# Mean nearest-neighbour distance and Debye temperature calculated for elemental crystals

All values of mean nearest-neighbour distance and Debye temperature in this table come from PBEsol calculations performed with VASP 6.6.1 on 11 elemental crystals.

| crystal | mean nearest-neighbour distance (Å) | elastic Debye temperature (K) |
|---|---|---|
| Rb (hcp) | 4.94 | 49.74 |
| Sr (C2/m) | 4.19 | 138.98 |
| Sn (Cmmm) | 3.02 | 154.68 |
| Te (P3_221) | 2.91 | 196.02 |
| Sb (bcc) | 3.22 | 210.50 |
| Ca (P6_3/mmc) | 3.85 | 221.00 |
| Ge (Cmcm) | 2.45 | 314.93 |
| Ge (P4_32_12) | 2.48 | 341.33 |
| Mo (bcc) | 2.71 | 465.59 |
| Si (Ia-3) | 2.34 | 608.00 |
| C (Ia-3) | 1.46 | 2226.07 |

Of all entries, C has the smallest mean nearest-neighbour distance at 1.46 Å, whereas Rb reaches 4.94 Å, the largest mean nearest-neighbour distance listed. There is a general tendency for the Debye temperature to be lower where the mean nearest-neighbour distance is larger. One deviation concerns Ca and Sn, where the mean nearest-neighbour distance is larger for Ca (3.85 Å, compared with 3.02 Å for Sn) but the Debye temperature of Ca (221.00 K) is higher than that of Sn (154.68 K).